# Results for point defects in crystals that contain cadmium: maximum shift of a host atom, defect formation energy and outward shift of the neighbours

This table covers 8 point defects in crystals that contain cadmium. For each it gives maximum shift of a host atom, defect formation energy and outward shift of the neighbours, as calculated with SevenNet-0 using SevenNet.

\begin{tabular}{lrrrrr}
\hline
crystal & crystal structure & defect & max. shift of a host atom (Å) & defect formation energy (eV) & mean outward shift of neighbours (Å) \\
\hline
MgZnCdO3 & Cmc2\_1 & Mg vacancy, cell of 23 atoms & 0.438 & 7.7 & 0.245 \\
Zn3CdSn2O8 & Pm & Zn vacancy (site 1 of 3), cell of 27 atoms & 1.792 & 4.0 & 0.101 \\
MgCdF4 & Cmmm & F vacancy (4-fold site), +1.5\% biaxial strain in the (010) plane, cell of 23 atoms & 0.424 & 3.9 & 0.131 \\
HfCdO3 & R3c & Cd vacancy, cell of 69 atoms & 0.168 & 3.3 & 0.167 \\
CdO & zinc blende & O vacancy, cell of 31 atoms & 0.170 & 2.6 & 0.170 \\
Cd2SeS & P3m1 & Se-on-S antisite (site 2 of 2), cell of 32 atoms & 0.090 & 0.0 & 0.077 \\
Cd3Hg2SeS4 & R3m & Se-on-S antisite (site 3 of 4), cell of 30 atoms & 0.110 & -0.1 & 0.083 \\
Zn3CdO4 & P3m1 & Zn-on-Cd antisite, cell of 32 atoms & 0.214 & -1.1 & -0.166 \\
\hline
\end{tabular}

The defect formation energy is highest for the Mg vacancy in MgZnCdO3 (7.7 eV) and lowest for the Zn-on-Cd antisite in Zn3CdO4 (-1.1 eV). Crystals with a larger outward shift of the neighbours mostly have a higher defect formation energy too. One exception is the O vacancy in CdO against the Zn vacancy in Zn3CdSn2O8. The O vacancy in CdO has the larger outward shift of the neighbours (0.170 Å against 0.101 Å), but its defect formation energy is lower: 2.6 eV against 4.0 eV.